## Band gap and shear modulus of crystals that contain tellurium

This record gives calculated band gap and shear modulus for 15 crystals that contain tellurium. The calculations were run in VASP with r2SCAN+D3(BJ). The mean atomic mass listed was obtained from the formula of each crystal.

```
crystal       structure  band gap (eV)  shear modulus (GPa)  mean atomic mass (u)
TeO2             rutile           0.00                   49                  53.2
Mg4Te3Se           Pmm2           2.65                   15                  69.9
Si2Te3S              P1           1.03                    6                  78.5
CuTe               Pmmn           0.00                   17                  95.6
CuTe          rock salt           0.00                   28                  95.6
TiTe2              Pa-3           0.00                   35                 101.0
Sb2Te2Se3          C2/m           0.69                   10                 105.1
Sb2TeSe2           C2/m           0.19                   20                 105.8
GaInGe2Te6         P312           0.48                   15                 109.5
Cd4Te3Se           Pmm2           1.02                   14                 113.9
ZrTe2         CdI2 type           0.00                   20                 115.5
NbTe2          P6_3/mmc           0.00                   21                 116.0
CdTe        zinc blende           1.21                   14                 120.0
CdTe           wurtzite           1.25                   13                 120.0
Bi2Te2O            C2/m           0.66                   15                 137.8
```

- Of all entries, TeO2 had the highest shear modulus (49 GPa) and Si2Te3S the lowest (6 GPa).
- In most cases, the crystals with the higher shear modulus showed the smaller band gap.
- Mg4Te3Se and Sb2Te2Se3 went against this trend. Mg4Te3Se had the higher shear modulus of the two (15 GPa against 10 GPa), yet its band gap was larger: 2.65 eV against 0.69 eV.